### Ionisation energy and minimum direct gap of films with (010) faces

For 7 films with (010) faces, the ionisation energy and minimum direct gap were calculated with PBE+D3 using CP2K, and the results are given below. These calculations were performed on structures that had already been relaxed at the PBEsol level.

\begin{tabular}{lrrrr}
\hline
crystal & crystal structure & film & ionisation energy (eV) & minimum direct gap (eV) \\
\hline
SiGe2Sn(010) & Fmm2 & 9.9 Å, H-capped & 4.549 & 0.81 \\
Hg6Te5Se(010) & Cm & 6.8 Å & 4.850 & 0.78 \\
MgZnO2(010) & Cm & 4.9 Å & 5.676 & 2.14 \\
InAlN2(010) & Pna2\_1 & 16.6 Å & 5.606 & 1.42 \\
CsPbBr3(010) & Pnma & 4.5 Å & 6.263 & 3.84 \\
ZnHg2Te2S(010) & Imm2 & 8.8 Å & 4.625 & 0.55 \\
SiGeO4(010) & Pmn2\_1 & 17.3 Å & 8.277 & 3.04 \\
\hline
\end{tabular}

Among the listed crystals, the minimum direct gap of CsPbBr3(010) is largest and that of ZnHg2Te2S(010) is smallest, with 3.84 eV and 0.55 eV respectively. In general, a larger minimum direct gap goes with a higher ionisation energy in this table, although the relation does not hold for every pair. Against this tendency, the ionisation energy of SiGe2Sn(010) (4.549 eV) is lower than that of Hg6Te5Se(010) (4.850 eV), even though the minimum direct gap of SiGe2Sn(010) (0.81 eV) is larger than that of Hg6Te5Se(010) (0.78 eV).